## Table: volume per atom, shear modulus and Debye temperature for crystals of four elements

This table lists the volume per atom, shear modulus and Debye temperature of 18 crystals of four elements. All values were calculated with PET-OMat-S in UPET 0.3.1.

| crystal | structure | volume per atom (Å³) | shear modulus (GPa) | elastic Debye temperature (K) |
|---|---|---|---|---|
| CdHgSeS | I-4m2 | 28.414 | 16 | 174.18 |
| MnFePdPt | Pmm2 | 14.415 | 70 | 333.07 |
| MgSc4ZnSe8 | F-43m | 24.833 | 22 | 259.96 |
| ZrCu2PbTe4 | Pm | 27.993 | 20 | 186.55 |
| LiNbMoO6 | R3 | 12.315 | 27 | 358.92 |
| Zn2NiAuGe2 | R3m | 17.219 | 18 | 191.63 |
| VCr2WN2 | P4mm | 10.261 | 155 | 604.57 |
| MnFeCoNi9 | P4mm | 11.044 | 93 | 484.43 |
| Ba2TiSnO6 | Fm-3m | 13.898 | 89 | 512.85 |
| CaCdSeS | Pmm2 | 30.706 | 8 | 165.13 |
| Li2La2GaSi2 | Cmc2_1 | 21.724 | 38 | 341.89 |
| HfNbRuN3 | P3m1 | 10.798 | 110 | 485.43 |
| Al4CoNiPt2 | P4/mmm | 13.378 | 62 | 359.07 |
| ZnBeTeS | Cm | 21.152 | 36 | 336.44 |
| V12FeCoNi2 | Fm-3 | 12.618 | 90 | 515.03 |
| NiIrRu2Si8 | P2/m | 14.932 | 44 | 361.51 |
| BaHfAl4Au4 | P4mm | 20.638 | 21 | 179.82 |
| ScIn2Cu3O6 | C2/m | 13.879 | 44 | 392.21 |

In this set, VCr2WN2 has the highest Debye temperature: 604.57 K. CaCdSeS lies at the other end, with 165.13 K. Now compare Debye temperature and shear modulus. Crystals with a higher Debye temperature mostly have a higher shear modulus as well. This is a tendency, not a strict rule. Here is a case that breaks the rule. LiNbMoO6 has a Debye temperature of 358.92 K, MnFePdPt one of 333.07 K. So the Debye temperature is higher for LiNbMoO6. Its shear modulus is 27 GPa, though, and that is lower than 70 GPa for MnFePdPt. Another exception is Zn2NiAuGe2 compared with BaHfAl4Au4. The Debye temperature of Zn2NiAuGe2 is higher (191.63 K vs. 179.82 K). Its shear modulus, however, is lower (18 GPa vs. 21 GPa). These results say nothing about whether each crystal can be made. A few of them are known only on paper.